We have now completed r2SCAN calculations in GPAW for 11 films with (110) faces that contain arsenic, and the table below gives the resulting electron affinity, minimum direct gap and ionisation energy for each of them.

```
crystal         crystal structure                    film  electron affinity (eV)  minimum direct gap (eV)  ionisation energy (eV)
LiMgAs(110)          half-Heusler                   4.4 Å                     2.6                     2.07                    4.63
Ti2Rh2AsP(110)                  –   8 Å, P at the surface                     3.8                     0.19                    4.04
TiRhAs(110)                     –  8 Å, As at the surface                     4.0                     0.15                    4.14
Al2SbAs(110)                    –  9 Å, As at the surface                     4.1                     1.30                    5.24
MgSnAs2(110)                I-42d                   4.3 Å                     4.1                     1.59                    5.68
InAs(110)             zinc blende                  10.7 Å                     4.1                     0.95                    5.09
ZnSnAs2(110)                I-42d                   4.1 Å                     4.2                     1.47                    5.35
Al3As2P(110)                    –  12 Å, P at the surface                     4.3                     1.93                    5.63
CdSnAs2(110)                I-42d                   8.7 Å                     4.3                     1.01                    5.18
Al7As5N2(110)                   –  14 Å, N at the surface                     4.4                     0.31                    4.74
Al3As2N(110)                    –  12 Å, N at the surface                     4.5                     0.25                    4.72
```

The table suggests that a higher ionisation energy goes, more often than not, with a larger minimum direct gap. This tendency does not hold everywhere. Al2SbAs(110) has a higher ionisation energy than LiMgAs(110) (5.24 eV against 4.63 eV), yet its minimum direct gap of 1.30 eV is smaller than the 2.07 eV of LiMgAs(110).

On average, the ionisation energy is 5.40 eV among the 3 crystals that contain tin, compared with 4.78 eV among the rest of the table. Among these crystals, MgSnAs2(110) has the highest ionisation energy, at 5.68 eV, while Ti2Rh2AsP(110) has the lowest, at 4.04 eV.